## Calculated maximum atomic spin moment and distance to the site's neighbours for point defects in crystals that contain zinc

Below are maximum atomic spin moment and distance to the site's neighbours for 13 point defects in crystals that contain zinc. The values come from PBEsol calculations run in Quantum ESPRESSO.

```
crystal,crystal structure,defect,max. spin moment of an atom (μB),mean distance to neighbours (Å)
ZnRu2Si,P4/mmm,6.25% Fe,2.30,2.658
Mg3ZnCd2Se6,Cm,5.56% P,0.25,2.496
MgZnCdO3,P3m1,"P-doped, cell of 36 atoms",0.35,2.462
Zn2CdO3,P6_3mc,"P-doped, cell of 36 atoms",0.28,2.398
Zn2CdCuO4,P3m1,25% F,0.00,2.293
ZnCdO2,R3m,"Ag-doped, cell of 28 atoms",0.26,2.186
ZnIn4CdO8,F-43m,12.5% N,0.49,2.152
MgZnO2,I-42d,"25% Li, +0.75% biaxial strain in the (001) plane",0.13,1.987
Zn3CdO4,P3m1,"Cu-doped, cell of 32 atoms",0.55,1.982
MgZnGeO4,Imma,"N-doped, cell of 28 atoms",0.39,1.971
ZnO,zinc blende,"Ni-doped, cell of 54 atoms",1.50,1.940
ZnSiN2,R3m,"7.14% C, −1.2% biaxial strain in the (0001) plane",0.18,1.728
ZnWO4,F-43m,25% V,0.20,1.702
```

No clear link between distance to the site's neighbours and maximum atomic spin moment appears here. ZnRu2Si with 6.25% Fe has the largest distance to the site's neighbours in the table, 2.658 Å. ZnWO4 with 25% V has the smallest, 1.702 Å. Of the crystals listed, 7 contain cadmium. For them the distance to the site's neighbours averages 2.281 Å. The remaining crystals average 1.998 Å. With distance to the site's neighbours values of 1.971 Å and 1.940 Å, N-doped MgZnGeO4 and Ni-doped ZnO are almost alike. In maximum atomic spin moment they are not: 0.39 μB against 1.50 μB.